# Crystals that contain titanium, degree of spin polarisation near the Fermi level and net spin moment per atom from calculation

For 9 crystals that contain titanium, degree of spin polarisation near the Fermi level and net spin moment per atom were computed at the LDA level using the unnamed plane-wave code and are summarized in the table.

| crystal | degree of spin polarisation (%) | net moment per atom (μB) |
|---|---|---|
| La2TiVO6 (Fm-3m) | 20 | 0.1 |
| YTiO3 (R3c) | 42 | 0.2 |
| TiVO3 (R3c) | 58 | 0.2 |
| RbTiSeS (Pmm2) | 64 | 0.2 |
| CaEuTi2O6 (I-42m) | 66 | 0.7 |
| SrEuTi2O6 (I-42m) | 68 | 0.7 |
| TiGaO3 (R3c) | 94 | 0.2 |
| La2TiMnO6 (Fm-3m) | 97 | 0.1 |
| TiAl2BiO6 (P4/mmm) | 97 | 0.1 |

Net spin moment per atom and degree of spin polarisation near the Fermi level show no systematic correlation here. Calculations of this type do not determine synthesisability. Several of the crystals considered may exist only on paper.